Band gap and surface energy relative to the bulk and H2 for a set of films with (11-20) faces

Calculated values of band gap and surface energy relative to the bulk and H2 are reported here for 15 films with (11-20) faces. All calculations used PBEsol as implemented in GPAW 26.7.0.

| crystal | crystal structure | film | band gap (eV) | surface energy against bulk and H2 (J/m²) |
|---|---|---|---|---|
| SnC(11-20) | wurtzite | 3.6 Å, H-capped | 3.7 | -0.221 |
| Si5Sn(11-20) | P3m1 | 7.9 Å, H-capped | 1.1 | 0.110 |
| Si2Sn(11-20) | P3m1 | 8.2 Å, H-capped | 1.1 | 0.166 |
| Si(11-20) | P6_3/mmc | 9.6 Å, H-capped | 1.2 | 0.195 |
| SiGeSn2(11-20) | R3m | 4.2 Å, H-capped | 1.6 | 0.219 |
| Si2Ge3Sn(11-20) | P3m1 | 4.0 Å, H-capped | 2.0 | 0.251 |
| SiGe(11-20) | wurtzite | 3.9 Å, H-capped | 2.9 | 0.254 |
| SiGe2Sn(11-20) | R3m | 6.2 Å, H-capped | 1.3 | 0.268 |
| GeSn(11-20) | R-3m | 8.6 Å, H-capped | 0.5 | 0.288 |
| SiGe3(11-20) | R3m | 9.9 Å, H-capped | 0.9 | 0.322 |
| SiSn3(11-20) | P3m1 | 4.4 Å, H-capped | 2.2 | 0.337 |
| Ge5Sn(11-20) | P3m1 | 4.1 Å, H-capped | 1.7 | 0.342 |
| Ge3Sn(11-20) | P3m1 | 8.3 Å, H-capped | 1.1 | 0.347 |
| Ge(11-20) | P6_3/mmc | 6.0 Å, H-capped | 1.9 | 0.363 |
| Ge2Sn(11-20) | P3m1 | 4.2 Å, H-capped | 1.6 | 0.366 |

In this table, band gap and surface energy relative to the bulk and H2 appear unrelated. Averaged over the 10 entries that contain germanium, the surface energy relative to the bulk and H2 is 0.302 J/m², compared with 0.117 J/m² for the rest.